**Computed mean nearest-neighbour distance, in-plane Young's modulus and band gap of single layers**

The table contains 13 single layers together with their mean nearest-neighbour distance, in-plane Young's modulus and band gap, which were calculated with optB88-vdW in CP2K 2026.2.

```
crystal     mean nearest-neighbour distance (Å)  in-plane Young's modulus (N/m)  band gap (eV)
TiSnS4                                    2.487                           62.66           0.00
IrO2                                      2.025                          131.57           0.00
TaSeS                                     2.528                           99.75           0.00
NbS2                                      2.500                           88.00           0.00
TaNbS4                                    2.480                           98.74           0.00
ZrSe2                                     2.712                           64.32           0.52
WSeS                                      2.474                          128.14           1.69
ZnAlGaP2I2                                2.418                           19.88           1.70
ZnAl2P2I2                                 2.430                           21.43           1.71
PbI2                                      3.290                           14.19           2.64
PbBr2                                     3.094                           14.20           2.98
PbCl2                                     2.953                           15.71           3.10
HfO2                                      2.092                          163.90           5.09
```

I found that a higher in-plane Young's modulus usually went together with a smaller mean nearest-neighbour distance. TaSeS and ZnAlGaP2I2 went against this. With 99.75 N/m, TaSeS had a higher in-plane Young's modulus than ZnAlGaP2I2, which had 19.88 N/m. Even so, the mean nearest-neighbour distance of TaSeS, 2.528 Å, was larger than that of ZnAlGaP2I2, 2.418 Å. NbS2 and ZnAl2P2I2 likewise went against the tendency. In our results NbS2 showed the higher in-plane Young's modulus (88.00 N/m versus 21.43 N/m) together with a larger mean nearest-neighbour distance (2.500 Å versus 2.430 Å). HfO2 came out with the highest in-plane Young's modulus, 163.90 N/m, and PbI2 with the lowest in-plane Young's modulus, 14.19 N/m.